This table gives the maximum shift of a host atom and defect formation energy of 9 point defects in crystals that contain nitrogen. Every value was computed with MACE-MPA-0+D3(BJ) using MACE 0.3.16.

| crystal | crystal structure | defect | max. shift of a host atom (Å) | defect formation energy (eV) |
|---|---|---|---|---|
| Ca6SbAsN2 | Fm-3m | O interstitial, cell of 31 atoms | 0.354 | −3.06 |
| YGaN2 | P-4m2 | Y interstitial, cell of 33 atoms | 1.148 | −0.99 |
| Sc3AlN4 | Pm-3m | O interstitial, cell of 33 atoms | 0.550 | 0.38 |
| AlAuC2N4 | C2/m | N vacancy (site 1 of 2), cell of 23 atoms | 0.617 | 1.43 |
| Si3N4 | I-43d | O interstitial, cell of 29 atoms | 0.560 | 2.52 |
| SiGe5N8 | Pm | N vacancy (site 1 of 8), cell of 27 atoms | 0.237 | 2.85 |
| AlGa5P3N3 | P3m1 | Ga vacancy (site 5 of 5), cell of 47 atoms | 0.232 | 3.66 |
| AlN | wurtzite | N vacancy, −0.5% biaxial strain in the (0001) plane, cell of 35 atoms | 0.091 | 5.63 |
| Al2GaN3 | Cm | Ga vacancy (site 1 of 2), cell of 35 atoms | 0.168 | 6.81 |

Among all entries, the Y interstitial in YGaN2 shows the largest maximum shift of a host atom (1.148 Å) and the N vacancy in AlN the smallest (0.091 Å). Defect formation energy and maximum shift of a host atom tend to move in opposite directions here: where the defect formation energy is higher, the maximum shift of a host atom is usually smaller. Consider the N vacancy in AlAuC2N4 and the O interstitial in Ca6SbAsN2. Although the defect formation energy of the N vacancy in AlAuC2N4 is higher (1.43 eV against −3.06 eV), its maximum shift of a host atom is larger: 0.617 Å against 0.354 Å. Each defect is neutral, and its energy assumes atoms exchanged with the pure elements.